The table below lists the maximum shift of a host atom, outward shift of the neighbours and defect formation energy of 10 point defects in crystals that contain platinum, all calculated with PET-OMAD-S in UPET 0.3.1.

```
crystal,crystal structure,defect,max. shift of a host atom (Å),mean outward shift of neighbours (Å),defect formation energy (eV)
PtTe2,CdI2 type,"Te vacancy, cell of 26 atoms",0.15,0.15,2.028
Pd5PtSi3,Amm2,"Pd-on-Si antisite (next to 8 Pd and 1 Pt), cell of 36 atoms",0.18,0.13,2.533
Al2Pt,antifluorite,"Al-on-Pt antisite, cell of 48 atoms",0.08,0.08,0.205
Pt2MoSi3,Pmc2_1,"Pt-on-Mo antisite, cell of 24 atoms",0.20,0.01,0.964
NiPd2PtSi4,Pm,"Pd-on-Pt antisite (site 1 of 2), cell of 32 atoms",0.02,-0.01,0.274
Ga7Pt3,Im-3m,"Ga vacancy (7-fold site), cell of 39 atoms",0.25,-0.02,0.801
PtBiTe,P2_13,"Te-on-Bi antisite, cell of 24 atoms",0.05,-0.04,0.314
YPtSb,half-Heusler,"Pt vacancy, cell of 23 atoms",0.15,-0.06,1.597
La8Pt5Ir,I-4,"Ir-on-Pt antisite (site 2 of 2), cell of 28 atoms",0.13,-0.06,0.704
TiPt3Si4,Pm,"Pt vacancy (site 1 of 3), cell of 31 atoms",0.25,-0.08,1.970
```

Of the crystals in the table, the Pd-on-Si antisite in Pd5PtSi3 has the highest defect formation energy, 2.533 eV, and the Al-on-Pt antisite in Al2Pt has the lowest, 0.205 eV. Crystals with a larger maximum shift of a host atom mostly have a higher defect formation energy as well, although this is a tendency rather than a strict rule.

A counterexample is found in the Ga vacancy in Ga7Pt3 and the Te vacancy in PtTe2: 0.25 Å against 0.15 Å in maximum shift of a host atom, so the Ga vacancy in Ga7Pt3 has the larger maximum shift of a host atom, but 0.801 eV against 2.028 eV in defect formation energy, so its defect formation energy is lower. Another case that goes against the trend involves the Pt vacancy in TiPt3Si4 and the Pd-on-Si antisite in Pd5PtSi3. Although the maximum shift of a host atom of the Pt vacancy in TiPt3Si4 (0.25 Å) is larger than that of the Pd-on-Si antisite in Pd5PtSi3 (0.18 Å), the defect formation energy of the Pt vacancy in TiPt3Si4 (1.970 eV) is lower than that of the Pd-on-Si antisite in Pd5PtSi3 (2.533 eV).

These are neutral defects. The energies assume that atoms are exchanged with the pure elements.